### Calculated densities of states near the Fermi level of crystals that contain oxygen

For 15 crystals that contain oxygen, the densities of states near the Fermi level were calculated with r2SCAN-L using VASP, and the results are collected below. The structures had been relaxed with r2SCAN before these calculations. The listed mean atomic mass derives from composition alone, not from the calculations.

| crystal | structure | mean atomic mass (u) | DOS within 0.2 eV of the Fermi level (states/eV per atom) |
|---|---|---|---|
| Zr3O | P6_322 | 72.42 | 0.69 |
| Y3O | P6_322 | 70.68 | 1.29 |
| Ba2CuO3 | Immm | 64.37 | 0.12 |
| SrTaO3 | I4/mcm | 63.31 | 0.24 |
| Zr3O2 | R-3c | 61.13 | 0.22 |
| ZrO | P-62m | 53.61 | 0.03 |
| SrRuO3 | I4/mcm | 47.34 | 0.29 |
| AlWO4 | Cmmm | 45.80 | 0.17 |
| GaInCuO4 | R3m | 44.58 | 0.26 |
| SrCu2O3 | Cmmm | 43.78 | 0.32 |
| Sc3O | P6_322 | 37.72 | 1.36 |
| Ti6NO2 | P-31m | 37.02 | 0.67 |
| Sc2O | I4_1/amd | 35.30 | 0.64 |
| VO2 | rutile | 27.65 | 0.50 |
| VO2 | P4_2/mnm | 27.65 | 0.49 |

- Sc3O has the highest density of states near the Fermi level (1.36 states/eV per atom) and ZrO the lowest density of states near the Fermi level (0.03 states/eV per atom).
- No clear trend connects mean atomic mass with density of states near the Fermi level in this set.
- The mean atomic mass of Sc3O (37.72 u) is close to that of Ti6NO2 (37.02 u), yet their density of states near the Fermi level values differ clearly (1.36 states/eV per atom and 0.67 states/eV per atom).